For this table I ran VASP with LDA on 6 crystals that contain indium and took their band gap and mean nearest-neighbour distance from the output.

| crystal | structure | band gap (eV) | mean nearest-neighbour distance (Å) |
|---|---|---|---|
| AlInO3 | R32 | 2.677 | 1.96 |
| Al2InN3 | P3m1 | 1.279 | 1.91 |
| InO | I4/mmm | 0.693 | 2.18 |
| Ga2In4As3P3 | Cm | 0.215 | 2.47 |
| In3SbAsP | P3m1 | 0.000 | 2.61 |
| TiInCu2 | Heusler | 0.000 | 2.64 |

There is a loose tendency for crystals with a larger mean nearest-neighbour distance to have a smaller band gap. AlInO3 and Al2InN3 don't fit the trend. Although AlInO3 has the larger mean nearest-neighbour distance (1.96 Å versus 1.91 Å), its band gap is larger: 2.677 eV against 1.279 eV.